# Point defects in crystals that contain arsenic: calculated distance to the site's neighbours and change in volume per atom

The table gives the distance to the site's neighbours and change in volume per atom calculated for 13 point defects in crystals that contain arsenic. The calculations were performed with tblite at the GFN1-xTB level.

```
crystal      crystal structure                                           defect  mean distance to neighbours (Å)  change in volume (%)
InAs               zinc blende                                         6.25% Pb                             2.70                 1.586
Al4As3P                   Amm2                       Te-doped, cell of 32 atoms                             2.62                 3.118
Al3GaAs3P                  R3m                       In-doped, cell of 32 atoms                             2.61                 0.563
Ga3AlAs4                  Amm2                       Si-doped, cell of 32 atoms                             2.37                 0.941
Ga4InAs5                   R3m                       Mg-doped, cell of 40 atoms                             2.48                -0.549
Al4AsP3                  P-4m2  25% Ge, +1.5% biaxial strain in the (001) plane                             2.44                 0.631
In5As4P                    I-4                                         8.33% Te                             2.85                 2.496
Al2Ga3As2P3                 Cm                        S-doped, cell of 30 atoms                             2.43                 1.369
In4AsP3                  P-43m                        N-doped, cell of 32 atoms                             2.31                -2.918
Al3AsP2                  I-4m2                       Ge-doped, cell of 30 atoms                             2.56                 0.865
In5As3P2                   R3m                       Se-doped, cell of 30 atoms                             2.70                 1.484
Al2Ga3As5                  R3m                       Bi-doped, cell of 30 atoms                             2.64                 4.167
In2AsP                     R3m                       Ru-doped, cell of 28 atoms                             2.32                -1.911
```

On the whole, crystals with a larger change in volume per atom are found to have a larger distance to the site's neighbours. This tendency does not hold for S-doped Al2Ga3As2P3 and In-doped Al3GaAs3P. Although S-doped Al2Ga3As2P3 has the larger change in volume per atom of the two (1.369 % against 0.563 %), its distance to the site's neighbours, 2.43 Å, is smaller than that of In-doped Al3GaAs3P, 2.61 Å. The largest change in volume per atom in the table is found for Bi-doped Al2Ga3As5 (4.167 %), and the smallest for N-doped In4AsP3 (-2.918 %).